Crystals that contain oxygen: band gaps

For 10 crystals that contain oxygen, the band gaps listed here come from calculations with HSE06+D3(BJ)-ATM, carried out in the unnamed code. The geometry of each crystal came from an earlier relaxation with PBEsol, a method other than the one used for the values here. One column stands apart: the mean atomic mass is read off the formula, not obtained from the calculations.

```
crystal	structure	band gap (eV)	mean atomic mass (u)
SrRuO3	I4/mcm	0.00	47.34
KBiO2	R-3m	1.83	70.02
Zn3CdO4	Amm2	1.94	46.57
LiBiO2	R-3m	2.13	61.98
Zn3CdS2O2	Amm2	2.25	50.58
LuTa4AgO12	P-1	3.93	66.59
LuScO3	R-3c	4.75	53.58
ScZnAlO4	R3m	5.10	28.76
LaLuO3	R-3c	5.75	72.38
LaScO3	Pnma	5.89	46.37
```

The band gap spans a range from 0.00 eV for SrRuO3 up to 5.89 eV for LaScO3. Comparing the mean atomic mass with the band gap reveals no obvious pattern among these crystals. Zn3CdO4 and LaScO3 are almost identical in mean atomic mass, at 46.57 u and 46.37 u, yet their band gap differs clearly: 1.94 eV against 5.89 eV.